The elastic constant C12, maximum zone-centre phonon frequency without LO shift and elastic constant C11 of 11 crystals of two elements are listed in the table below. All values were calculated with LDA in Quantum ESPRESSO.

| crystal | structure | C12 (GPa) | max. phonon at Γ, no LO shift (cm⁻¹) | C11 (GPa) |
|---|---|---|---|---|
| LaIn | CsCl type | 53.92 | 106 | 69.6 |
| K2Se | antifluorite | 13.95 | 136 | 34.3 |
| LiI | rock salt | 14.22 | 171 | 49.3 |
| LiBr | rock salt | 18.96 | 198 | 62.6 |
| AgF | rock salt | 90.11 | 212 | 109.8 |
| LiCl | rock salt | 23.17 | 230 | 76.8 |
| LiF | rock salt | 50.76 | 345 | 159.8 |
| NbP | I4_1md | 180.13 | 396 | 358.6 |
| ZnO | wurtzite | 140.07 | 558 | 219.3 |
| Li2O | antifluorite | 26.73 | 562 | 229.1 |
| NbH2 | fluorite | 151.64 | 1316 | 297.1 |

The highest maximum zone-centre phonon frequency without LO shift in the table is found for NbH2 (1316 cm⁻¹), and the lowest maximum zone-centre phonon frequency without LO shift for LaIn (106 cm⁻¹). In most cases, the elastic constant C11 is higher where the maximum zone-centre phonon frequency without LO shift is higher. One deviation is seen for LiI compared with LaIn: the maximum zone-centre phonon frequency without LO shift is higher for LiI (171 cm⁻¹) than for LaIn (106 cm⁻¹), whereas the elastic constant C11 of LiI (49.3 GPa) is lower than that of LaIn (69.6 GPa). In the sequence LiF 345 cm⁻¹, LiCl 230 cm⁻¹, LiBr 198 cm⁻¹, LiI 171 cm⁻¹, only one element changes, moving down its group, and the maximum zone-centre phonon frequency without LO shift decreases throughout.